For 10 crystals that contain zirconium, the table gives the longitudinal speed of sound, bulk modulus and volume per atom as we calculate them with MACE-MPA-0+D3(BJ), using MACE.

| crystal | structure | longitudinal speed of sound (km/s) | bulk modulus (GPa) | volume per atom (Å³) |
|---|---|---|---|---|
| SrZr2PbO6 | Pmm2 | 5.743 | 138 | 14.77 |
| Zr5HfSi2O16 | I-4m2 | 7.660 | 242 | 10.80 |
| ZrPtSn | half-Heusler | 4.599 | 149 | 21.31 |
| NaLaZr2O6 | P4/mmm | 7.143 | 172 | 14.15 |
| ZrHf5Si2O16 | I-4m2 | 6.560 | 244 | 10.50 |
| ZrHfSeO3 | Pmm2 | 4.650 | 91 | 16.06 |
| Ba2Sr2ZrHf3O12 | P-1 | 6.129 | 158 | 14.31 |
| ZrHfTi2Se8 | Pm | 4.165 | 71 | 21.24 |
| Zr3Hf3Si2O16 | F222 | 7.037 | 242 | 10.65 |
| ZrHfN2O | Cm | 5.969 | 204 | 11.97 |

Crystals with a higher longitudinal speed of sound mostly have a smaller volume per atom. Zr5HfSi2O16 and ZrHf5Si2O16 go against this tendency. The longitudinal speed of sound of Zr5HfSi2O16 is higher (7.660 km/s against 6.560 km/s), yet its volume per atom is larger (10.80 Å³ against 10.50 Å³). We find nearly the same longitudinal speed of sound for ZrPtSn and ZrHfSeO3, 4.599 km/s and 4.650 km/s, while their values of volume per atom, 21.31 Å³ and 16.06 Å³, differ clearly.